Table of minimum direct gaps for crystals of space group P-43m

The table lists the minimum direct gaps of 11 crystals of space group P-43m, calculated with PBE in GPAW 26.7.0. The structures used here are those relaxed with PBEsol. The mean atomic mass is not a calculated result. It follows from the formula.

\begin{tabular}{lrr}
\hline
crystal & mean atomic mass (u) & minimum direct gap (eV) \\
\hline
Rb4ZrSe4 & 83.22 & 2.8 \\
TaCu3Se4 & 85.93 & 2.0 \\
NbCu3Se4 & 74.93 & 1.8 \\
SiSn3C4 & 54.03 & 1.8 \\
AlGa3P4 & 45.01 & 1.7 \\
Al4AsP3 & 34.47 & 1.3 \\
VCu3Se4 & 69.68 & 1.2 \\
Zn4Te3Se & 90.41 & 1.1 \\
Zn4Te3S & 84.55 & 1.1 \\
Al4Sb3As & 68.52 & 1.0 \\
Au4PF & 139.64 & 0.5 \\
\hline
\end{tabular}

- No clear connection between the minimum direct gap and the mean atomic mass can be seen here.
- The largest minimum direct gap belongs to Rb4ZrSe4 (2.8 eV), the smallest minimum direct gap to Au4PF (0.5 eV).
- The 5 crystals that contain selenium have a mean minimum direct gap of 1.8 eV. The others have a mean of 1.2 eV.
- Along VCu3Se4 1.2 eV, NbCu3Se4 1.8 eV, TaCu3Se4 2.0 eV, the minimum direct gap grows at each step as one element is replaced by the next in its group.